**Results for crystals of space group P4/mmm: degree of spin polarisation near the Fermi level, density of states near the Fermi level and net spin moment per atom**

For 9 crystals of space group P4/mmm, I calculated the degree of spin polarisation near the Fermi level, density of states near the Fermi level and net spin moment per atom with SCAN, using GPAW. The values are collected below. Structural relaxation was carried out separately, with PBEsol, prior to these calculations.

| crystal | degree of spin polarisation (%) | DOS within 0.2 eV of the Fermi level (states/eV per atom) | net moment per atom (μB) |
|---|---|---|---|
| FePd | 54 | 0.562 | 1.722 |
| Mn6ZnGaC2 | 16 | 0.618 | 1.331 |
| Mn6ZnSnC2 | 26 | 0.672 | 1.310 |
| MnCoNi6 | 48 | 0.603 | 1.238 |
| CoPt | 58 | 0.719 | 1.216 |
| CoPd | 65 | 0.774 | 1.157 |
| CoNi6Pt | 65 | 0.943 | 0.868 |
| CoSi | 44 | 0.430 | 0.370 |
| Al3CoCu2 | 24 | 0.166 | 0.120 |

On the whole, the degree of spin polarisation near the Fermi level follows the density of states near the Fermi level: where the density of states near the Fermi level is higher, the degree of spin polarisation near the Fermi level is usually higher too. One departure from the trend: Mn6ZnGaC2 has a higher density of states near the Fermi level than CoSi (0.618 states/eV per atom versus 0.430 states/eV per atom), while its degree of spin polarisation near the Fermi level is lower (16 % versus 44 %).